# Table of effective electron mass, effective hole mass and minimum direct gap for crystals of three elements

The table lists effective electron mass, effective hole mass and minimum direct gap for 12 crystals of three elements, all calculated with RPBE in SIESTA. Relaxation of the structures was done separately, with PBEsol, ahead of these runs.

| crystal | electron mass (mₑ) | hole mass (mₑ) | minimum direct gap (eV) |
|---|---|---|---|
| SnSiO4 (P2_1) | 0.58 | 4.7 | 2.7 |
| Si3GeO8 (P3) | 1.51 | 1.9 | 5.0 |
| Si4PbC5 (P3m1) | 0.52 | 0.6 | 1.4 |
| Na6S5O (P31m) | 0.37 | 2.4 | 1.3 |
| ZnSnO3 (R-3) | 0.20 | 2.7 | 1.8 |
| LuScO3 (P-3m1) | 1.21 | 0.9 | 4.0 |
| SrTiO3 (P6_3/mmc) | 0.65 | 1.5 | 1.9 |
| Na2TeO3 (Pma2) | 0.97 | 1.9 | 3.2 |
| In5SbP4 (I-4) | 0.05 | 0.1 | 0.7 |
| Al4SiO8 (C2/m) | 0.41 | 4.9 | 4.8 |
| KBrO4 (I4_1/a) | 0.93 | 6.4 | 3.2 |
| LuYO3 (P-3m1) | 0.84 | 1.2 | 4.4 |

Of all entries, Si3GeO8 comes out with the largest effective electron mass (1.51 mₑ) and In5SbP4 with the smallest effective electron mass (0.05 mₑ). Crystals with a larger effective electron mass tend to have a larger minimum direct gap as well, though not in every case. An exception is Na2TeO3 against Al4SiO8. Its effective electron mass is larger (0.97 mₑ against 0.41 mₑ), yet its minimum direct gap is smaller (3.2 eV against 4.8 eV).